### Calculated band gaps for crystals that contain oxygen

I calculated the band gaps of 11 crystals that contain oxygen with TASK, using VASP 6.6.1, and the values are collected in the table below. Before these calculations I had relaxed the crystal structures with PBEsol. Keep in mind that the mean atomic mass is not a computed result. It is fixed by the composition.

```
crystal  structure  band gap (eV)  mean atomic mass (u)
LaSiO         R-3m           0.84                 61.00
BaTiO3        Amm2           2.93                 46.64
SrSnO3        R-3c           3.33                 50.87
SrZrO3         R3c           5.06                 45.37
SrO      rock salt           4.88                 51.81
In2O3        P-3m1           2.06                 55.53
Mg2CdO3     I4/mmm           2.80                 34.84
MgCd5O6       P31m           1.48                 56.86
PbO      rock salt           0.24                111.60
ZnCd5O6       P31m           1.02                 60.29
BaNiO3      P6_3mc           1.55                 48.80
```

As far as I can see, mean atomic mass tends to drop as band gap rises in this set. I'd point out SrO and Mg2CdO3 as a counterexample. SrO has a band gap of 4.88 eV and Mg2CdO3 one of 2.80 eV, while their mean atomic masses are 51.81 u and 34.84 u, so the mean atomic mass of SrO is higher.